Calculated volume per atom and isotopically pure lattice thermal conductivity at 300 K of crystals that contain beryllium

This table gives volume per atom and isotopically pure lattice thermal conductivity at 300 K for 9 crystals that contain beryllium. Calculations done in UPET at the PET-MAD-S 1.6+D3(BJ) level. Mean atomic mass was taken from the chemical formula. No calculation involved.

| crystal | volume per atom (Å³) | mean atomic mass (u) | lattice thermal conductivity at 300 K, single isotopes (W/(m K)) |
|---|---|---|---|
| Be8Se5S3 (I-4m2) | 15.856 | 35 | 79.60 |
| BeSe (P-3m1) | 18.075 | 44 | 43.54 |
| BeSe (zinc blende) | 16.907 | 44 | 266.26 |
| BeS (P-3m1) | 15.600 | 21 | 59.84 |
| Be8SeS7 (F-43m) | 14.519 | 23 | 87.43 |
| BeS (zinc blende) | 14.200 | 21 | 193.30 |
| Be2SeS (P-4m2) | 15.509 | 32 | 123.55 |
| BeTe (P-3m1) | 23.326 | 68 | 18.89 |
| BeTe (R-3m) | 23.328 | 68 | 20.14 |

Most crystals here follow one pattern. The higher the isotopically pure lattice thermal conductivity at 300 K, the smaller the volume per atom. A few break it. One case that does not fit: BeSe (zinc blende) against Be8SeS7. The isotopically pure lattice thermal conductivity at 300 K of BeSe (zinc blende) is higher (266.26 W/(m K) against 87.43 W/(m K)). Its volume per atom is larger (16.907 Å³ against 14.519 Å³). BeS (P-3m1) 59.84 W/(m K), BeSe (P-3m1) 43.54 W/(m K), BeTe (P-3m1) 18.89 W/(m K). Going down the group, isotopically pure lattice thermal conductivity at 300 K decreases each time.